## Density of states near the Fermi level, Fermi velocity and elastic constant C44 for a set of crystals of the Cu3Au type that contain cadmium

This table gathers calculated values of density of states near the Fermi level, Fermi velocity and elastic constant C44 for 8 crystals of the Cu3Au type that contain cadmium. The calculations used PBEsol and were run in GPAW. The mean atomic mass comes from the formula alone and needs no calculation.

| crystal | mean atomic mass (u) | DOS within 0.2 eV of the Fermi level (states/eV per atom) | mean Fermi velocity (×10⁵ m/s) | C44 (GPa) |
|---|---|---|---|---|
| Cd3Au | 133.6 | 0.29 | 12.376 | 8.78 |
| InCd3 | 113.0 | 0.33 | 14.709 | 0.69 |
| TaCd3 | 129.5 | 0.35 | 5.499 | 72.57 |
| NbCd3 | 107.5 | 0.41 | 4.880 | 73.04 |
| Cd3Ni | 99.0 | 0.42 | 8.453 | 47.53 |
| Cd3Mo | 108.3 | 0.57 | 2.731 | 76.35 |
| ZrCd3 | 107.1 | 0.79 | 3.914 | 57.71 |
| CdPt3 | 174.4 | 0.97 | 4.009 | 85.03 |

Among these crystals, CdPt3 has the highest elastic constant C44 (85.03 GPa) and InCd3 the lowest (0.69 GPa). As a general tendency, the elastic constant C44 is lower in crystals whose Fermi velocity is higher. The trend does not hold for NbCd3 and ZrCd3. Although NbCd3 has the higher Fermi velocity (4.880 ×10⁵ m/s versus 3.914 ×10⁵ m/s), its elastic constant C44 of 73.04 GPa is higher than the 57.71 GPa of ZrCd3.